I ran LDA calculations in GPAW for 7 crystals that contain vanadium. The table gives their net spin moment per atom and density of states near the Fermi level. The crystal structures had been relaxed beforehand with rVV10, a different method from the one used here.

| crystal | structure | net moment per atom (μB) | DOS within 0.2 eV of the Fermi level (states/eV per atom) |
|---|---|---|---|
| TiVS4 | P-3m1 | 0.122 | 0.4 |
| VSnS4 | P-3m1 | 0.169 | 0.4 |
| HfVS4 | P-3m1 | 0.169 | 0.3 |
| ZrVS4 | P-3m1 | 0.171 | 0.4 |
| TiVP2Te6 | C2 | 0.178 | 0.6 |
| ScVBr6 | P-31m | 0.250 | 0.8 |
| V2Ge2Te5 | P-3m1 | 0.453 | 0.9 |

- For net spin moment per atom, V2Ge2Te5 is at the top with 0.453 μB. TiVS4 is at the bottom with 0.122 μB.
- Crystals with a higher density of states near the Fermi level mostly have a larger net spin moment per atom as well. It is a tendency, not a strict rule.
- TiVS4 is one case that doesn't fit. Its density of states near the Fermi level of 0.4 states/eV per atom is higher than the 0.3 states/eV per atom of HfVS4. Its net spin moment per atom of 0.122 μB is smaller than the 0.169 μB of HfVS4.